### Effective electron mass, band gap and effective hole mass of crystals of space group P3m1

For 6 crystals of space group P3m1, the table gives the effective electron mass, band gap and effective hole mass that optB88-vdW calculations in VASP 6.6.1 yield. The crystal structures come from an earlier relaxation with PBE. Unlike the other columns, the mean atomic mass comes from the formula alone, not from the calculations.

```json
[
  {"crystal": "Be2CdHgTe4", "electron mass (mₑ)": 0.085, "mean atomic mass (u)": 105.18, "band gap (eV)": 0.7, "hole mass (mₑ)": 0.218},
  {"crystal": "Be2CdHgSe4", "electron mass (mₑ)": 0.086, "mean atomic mass (u)": 80.86, "band gap (eV)": 0.5, "hole mass (mₑ)": 0.246},
  {"crystal": "Zn5CdSe3S3", "electron mass (mₑ)": 0.111, "mean atomic mass (u)": 64.37, "band gap (eV)": 1.0, "hole mass (mₑ)": 0.301},
  {"crystal": "Si4SnC5", "electron mass (mₑ)": 0.374, "mean atomic mass (u)": 29.11, "band gap (eV)": 0.9, "hole mass (mₑ)": 0.604},
  {"crystal": "Al3Ga2BN6", "electron mass (mₑ)": 0.297, "mean atomic mass (u)": 26.27, "band gap (eV)": 2.9, "hole mass (mₑ)": 0.686},
  {"crystal": "Sc2Al3BN6", "electron mass (mₑ)": 0.688, "mean atomic mass (u)": 22.14, "band gap (eV)": 2.3, "hole mass (mₑ)": 1.393}
]
```

The smallest band gap belongs to Be2CdHgSe4 (0.5 eV), the largest band gap to Al3Ga2BN6 (2.9 eV). Crystals with a larger band gap mostly have a lower mean atomic mass.

The tendency does not hold for Be2CdHgTe4 and Be2CdHgSe4. Although Be2CdHgTe4 has a larger band gap (0.7 eV against 0.5 eV), its mean atomic mass is higher than that of Be2CdHgSe4 (105.18 u against 80.86 u). The mean band gap is 0.7 eV among the 3 crystals that contain cadmium, compared with 2.0 eV among the others.